Change in volume per atom and distance to the site's neighbours of point defects in crystals that contain oxygen

The unnamed code was used to calculate change in volume per atom and distance to the site's neighbours at the PBEsol level for 14 point defects in crystals that contain oxygen, and the table reports the values obtained.

```
crystal,crystal structure,defect,change in volume (%),mean distance to neighbours (Å)
RbCOF3,P2_1/c,"K-doped, cell of 48 atoms",-1.28,3.13
KSbO3,R-3,"Ca-doped, cell of 40 atoms",-1.11,2.57
KPd2O3,R-3m,"Sr-doped, cell of 48 atoms",-0.71,2.55
Mg2BiAsO6,Cmcm,"S-doped, cell of 40 atoms",3.23,2.49
Ti2MnCdO6,Pc,"Ga-doped, cell of 40 atoms",-1.62,2.35
Li2O,Pnma,6.25% P,7.48,2.33
SrCuO2,P4/mmm,12.5% Sb,2.70,2.06
BaSrTi2O6,Pmm2,16.7% F,1.79,2.00
LiGeBO4,I-4,"Mg-doped, −1.2% biaxial strain in the (001) plane, cell of 56 atoms",0.92,1.98
Ba3SiO5,I4/mcm,"Sb-doped, cell of 36 atoms",4.02,1.96
KLi4NbO5,P-1,"W-doped, cell of 44 atoms",-0.28,1.96
LaNbO4,I4_1/a,"Ta-doped, cell of 48 atoms",0.00,1.87
HfO2,P4_2/nmc,12.5% V,-1.95,1.85
SiO2,P3_221,"V-doped, cell of 27 atoms",3.65,1.77
```

Of all entries, Li2O with 6.25% P has the largest change in volume per atom, 7.48 %, and HfO2 with 12.5% V the smallest, -1.95 %. The values of distance to the site's neighbours and change in volume per atom in the table are not related in a clear way.